For 13 crystals that contain oxygen, the band gaps given below were computed with the unnamed plane-wave code at the HSE06 level. Prior to these calculations, all structures had been relaxed using PBEsol. The mean atomic mass is not a computed quantity but follows directly from the chemical formula.

| crystal | mean atomic mass (u) | band gap (eV) |
|---|---|---|
| ZrNb2Pb3O9 (P4mm) | 69.51 | 0.0 |
| TiNbO4 (Cmmm) | 34.13 | 0.0 |
| TiVW2O8 (Cm) | 49.54 | 0.0 |
| Zn2CdO3 (P3m1) | 48.53 | 1.4 |
| Mg2ZnCdO4 (P4/mmm) | 36.30 | 1.8 |
| Cu4SeO (P-43m) | 58.19 | 2.5 |
| Y2Au2S3O (Pm) | 85.49 | 2.6 |
| In2O3 (R-3c) | 55.53 | 2.7 |
| Ba4Ti2PtO10 (Cmce) | 58.83 | 3.7 |
| Sr2ZrTiO6 (I4/m) | 41.03 | 4.2 |
| KLiTa2O6 (R3) | 50.39 | 4.3 |
| SiGeO4 (Pmmm) | 27.45 | 5.1 |
| Zr2HfTiO8 (I-42m) | 44.73 | 5.2 |

The band gap and the mean atomic mass do not appear to be correlated in any systematic way for these crystals.